# Table of calculated ionisation energy and electron affinity for films that contain scandium

The following table contains 8 films that contain scandium. For each, the ionisation energy and electron affinity were computed with r2SCAN in the unnamed plane-wave code. The geometries were taken from an earlier relaxation carried out with PBE.

| crystal | crystal structure | film | ionisation energy (eV) | electron affinity (eV) |
|---|---|---|---|---|
| ScInN2(11-20) | R-3m | 6.5 Å | 4.421 | 4.17 |
| ScAlGaN3(010) | C2/c | 4.6 Å | 4.207 | 3.13 |
| Na3ScCl6(010) | P2_1/c | 14.4 Å | 7.432 | 3.64 |
| RbScO2(11-20) | P6_3/mmc | 4.9 Å | 3.150 | 0.85 |
| Sc3Al2N5(010) | Immm | 8.9 Å | 4.023 | 2.77 |
| Sc2GeTe3Se(100) | Imm2 | 11.6 Å | 4.910 | 4.15 |
| ScAlIn2N4(010) | Cm | 5.2 Å | 4.804 | 3.79 |
| LuScPt2Bi2(11-20) | R3m | 4.7 Å | 3.733 | 3.62 |

The electron affinity ranges from 0.85 eV for RbScO2(11-20) to 4.17 eV for ScInN2(11-20). There is a general tendency for the ionisation energy to be higher in crystals with a larger electron affinity.

Not every pair follows the trend, however. ScInN2(11-20) has a larger electron affinity than Na3ScCl6(010), with 4.17 eV compared with 3.64 eV, but its ionisation energy of 4.421 eV is lower than the 7.432 eV of Na3ScCl6(010). With an electron affinity of 3.64 eV, Na3ScCl6(010) is close to LuScPt2Bi2(11-20) (3.62 eV). Their ionisation energies, however, are clearly different: 7.432 eV for Na3ScCl6(010) and 3.733 eV for LuScPt2Bi2(11-20).